The work function and density of states near the Fermi level given here for 11 films with (111) faces came from PBEsol calculations run in GPAW. All crystal structures came from an earlier relaxation with PBE.

\begin{tabular}{lrrrr}
\hline
crystal & crystal structure & film & work function (eV) & DOS within 0.2 eV of the Fermi level (states/eV per atom) \\
\hline
Au(111) & – & 12 Å, Au at the surface & 5.31 & 0.310 \\
Al3Ni(111) & Cu3Au type & 11.1 Å & 4.15 & 0.386 \\
LaIn3(111) & Cu3Au type & 11.1 Å & 3.65 & 0.549 \\
AuBi2(111) & fluorite & 12.3 Å & 4.11 & 0.593 \\
Mo(111) & bcc & 12.8 Å & 4.06 & 0.860 \\
CeY2Sn9(111) & – & 8 Å, Y at the surface & 4.03 & 0.984 \\
Fe3Pt2Os3(111) & – & 9 Å, Os at the surface & 5.57 & 1.083 \\
Fe(111) & bcc & 10.6 Å & 4.02 & 1.192 \\
Zr9AlTl2(111) & – & 8 Å, Tl at the surface & 4.17 & 1.673 \\
Zr3Al(111) & – & 8 Å, Al at the surface & 4.09 & 1.783 \\
Pd(111) & fcc & 9.1 Å & 5.40 & 2.340 \\
\hline
\end{tabular}

At the two ends of the range of work function stood Fe3Pt2Os3(111) with 5.57 eV and LaIn3(111) with 3.65 eV. The table showed no evident trend linking the density of states near the Fermi level to the work function.